Calculated effective electron mass and maximum zone-centre phonon frequency without LO shift for crystals of space group Pmm2

Below are effective electron mass and maximum zone-centre phonon frequency without LO shift of 20 crystals of space group Pmm2. They come from PBE calculations run in the unnamed code. Unlike the other columns, the mean atomic mass follows from the formula and was not calculated.

```
crystal,electron mass (mₑ),"max. phonon at Γ, no LO shift (cm⁻¹)",mean atomic mass (u)
Mg2CdHgSe4,0.110,268,85
BaSrHfPbO6,0.286,722,71
SrHgPCl,0.303,340,89
SrSn2PbO6,0.228,697,63
Zr3HfS8,0.194,364,59
Zn2Cd2TeSe3,0.061,194,90
B4SbAs2P,0.303,738,43
KLaSn2O6,0.193,698,51
Al4SbAs2P,0.246,403,51
SrCaSn2O6,0.197,724,46
Zr2HfSiO8,0.412,704,43
SrCaZr2O6,0.668,738,41
BaSrZr2O6,0.605,722,50
BaSrHf2O6,0.488,746,68
TaNb3N4,0.486,575,64
MgZn2Se3,0.125,296,65
ZnCdSeS,0.102,254,72
ZrTiSn2O6,0.340,786,47
SrCaHf2O6,0.651,763,58
Ba2SrTi3O9,0.648,711,43
```

ZrTiSn2O6 has the highest maximum zone-centre phonon frequency without LO shift in the table, at 786 cm⁻¹. Zn2Cd2TeSe3 has the lowest, at 194 cm⁻¹. Crystals with a larger effective electron mass mostly have a higher maximum zone-centre phonon frequency without LO shift as well. TaNb3N4 and SrCaSn2O6 go against the tendency. The effective electron mass is larger for TaNb3N4, at 0.486 mₑ against 0.197 mₑ. Its maximum zone-centre phonon frequency without LO shift is still lower, at 575 cm⁻¹ against 724 cm⁻¹. SrHgPCl likewise runs against the tendency when compared with KLaSn2O6. The effective electron mass of SrHgPCl is 0.303 mₑ, which is larger than the 0.193 mₑ of KLaSn2O6. Its maximum zone-centre phonon frequency without LO shift, however, is 340 cm⁻¹ and thus lower than 698 cm⁻¹. For the 4 crystals that contain selenium, the mean maximum zone-centre phonon frequency without LO shift is 253 cm⁻¹. For the rest it is 652 cm⁻¹. The effective electron mass hardly separates Zr3HfS8 (0.194 mₑ) from KLaSn2O6 (0.193 mₑ). The maximum zone-centre phonon frequency without LO shift does, at 364 cm⁻¹ and 698 cm⁻¹.